### Computed maximum shift of a host atom and outward shift of the neighbours for point defects in crystals that contain phosphorus

The table below collects the maximum shift of a host atom and outward shift of the neighbours for 11 point defects in crystals that contain phosphorus, computed with MACE-MPA-0 in MACE 0.3.16.

| crystal | crystal structure | defect | max. shift of a host atom (Å) | mean outward shift of neighbours (Å) |
|---|---|---|---|---|
| Li3PSe2S2 | P-42_1m | S vacancy, cell of 31 atoms | 0.82 | -0.4 |
| Cd2Sn2Sb3P | C2 | P vacancy, cell of 31 atoms | 0.60 | -0.5 |
| GaInP2 | R3m | P vacancy (next to 1 Ga and 3 In), +1.5% biaxial strain in the (0001) plane, cell of 27 atoms | 0.48 | -0.4 |
| Al4AsP3 | R3m | Al vacancy (site 1 of 4), cell of 31 atoms | 0.40 | -0.2 |
| Al4Ga4As5P3 | Pm | Al vacancy (site 4 of 4), cell of 31 atoms | 0.36 | -0.1 |
| InP | zinc blende | P-on-In antisite, cell of 32 atoms | 0.26 | -0.3 |
| Al8AsP7 | R3m | Al vacancy (site 4 of 8), cell of 47 atoms | 0.19 | -0.2 |
| AlGa4P5 | R3m | Ga vacancy (site 1 of 4), cell of 39 atoms | 0.16 | -0.2 |
| Al3InP4 | I-42m | In-on-Al antisite (site 1 of 2), cell of 32 atoms | 0.14 | 0.1 |
| Al4SbP3 | R3m | Al vacancy (site 4 of 4), cell of 31 atoms | 0.14 | -0.1 |
| GaAlP2 | P-4m2 | Al-on-Ga antisite, cell of 32 atoms | 0.01 | 0.0 |

On the whole, outward shift of the neighbours and maximum shift of a host atom pull in opposite directions, in the sense that crystals whose outward shift of the neighbours is larger mostly have a smaller maximum shift of a host atom. Not every pair fits. With -0.1 Å, the Al vacancy in Al4Ga4As5P3 has a larger outward shift of the neighbours than the Ga vacancy in AlGa4P5 (-0.2 Å), and still its maximum shift of a host atom of 0.36 Å is larger than that of the Ga vacancy in AlGa4P5, 0.16 Å.